The transverse speed of sound, volume per atom and shear modulus of 15 crystals of four elements are shown below. They were computed with SevenNet at the SevenNet-0+D3(BJ) level.

| crystal | structure | transverse speed of sound (km/s) | volume per atom (Å³) | shear modulus (GPa) |
|---|---|---|---|---|
| Mn2Cd2Te3Se | Cm | 1.240 | 30.93 | 8 |
| Zn2Cd2SeS3 | R3m | 1.900 | 22.97 | 17 |
| BaHfSO2 | P4/mmm | 3.253 | 17.90 | 75 |
| TiSi3Sn2O12 | P2 | 2.133 | 15.07 | 16 |
| BaLiGaF6 | P-31c | 2.255 | 14.92 | 21 |
| La3YZr4O14 | R-3m | 3.643 | 14.16 | 77 |
| BaTaNO2 | P4mm | 3.287 | 14.11 | 93 |
| SiGe3N4O2 | P1 | 3.785 | 13.32 | 60 |
| Sr2ScTaO6 | C2/m | 2.739 | 13.20 | 47 |
| MgZrTa2O8 | Cm | 2.197 | 12.69 | 32 |
| HfTi2VO8 | Cm | 3.038 | 12.62 | 46 |
| Li4Si3GeO10 | P1 | 3.896 | 11.67 | 41 |
| ScGa2InO6 | R3 | 3.393 | 11.08 | 68 |
| ZrHfGe2O8 | I-4 | 3.409 | 10.52 | 83 |
| Sc2ZnSiO6 | P2_1/c | 3.884 | 9.76 | 72 |

The volume per atom of Mn2Cd2Te3Se is 30.93 Å³. This is the largest value in the table. The volume per atom of Sc2ZnSiO6 is the smallest, at 9.76 Å³. Crystals with a higher transverse speed of sound mostly have a smaller volume per atom.

La3YZr4O14 and HfTi2VO8 are an exception. La3YZr4O14 has the higher transverse speed of sound (3.643 km/s against 3.038 km/s). Yet its volume per atom is larger, at 14.16 Å³ against 12.62 Å³. The mean volume per atom is 13.01 Å³ for the 12 crystals that contain oxygen. It is 22.94 Å³ for the rest.